Below are calculated values of the electron affinity and minimum direct gap for 6 films that contain oxygen. The method throughout was revPBE+D3(BJ), run in CP2K 2026.2. The crystal structures had been relaxed beforehand with PBEsol.

```
crystal	crystal structure	film	electron affinity (eV)	minimum direct gap (eV)
In2O3(0001)	R-3c	14.6 Å	5.0	1.32
MgZnO2(010)	Pmc2_1	16.8 Å	3.3	1.74
Ga2O3(100)	C2/m	17.9 Å	4.7	2.34
GeTe2O6(010)	P2_1/c	13.8 Å	4.1	2.53
MgO(11-20)	wurtzite	9.9 Å	2.2	3.11
MgSiO3(100)	C2/m	20.7 Å	3.2	3.28
```

- Taken across the table, the crystals with the larger electron affinity mostly show the smaller minimum direct gap.
- It does not hold for Ga2O3(100) against MgZnO2(010): electron affinity 4.7 eV against 3.3 eV, but minimum direct gap 2.34 eV against 1.74 eV, so the minimum direct gap of Ga2O3(100) is larger.
- The minimum direct gap is largest for MgSiO3(100) (3.28 eV) and smallest for In2O3(0001) (1.32 eV).
- Mean minimum direct gap: 2.71 eV for the 3 crystals that contain magnesium, 2.06 eV for all the others.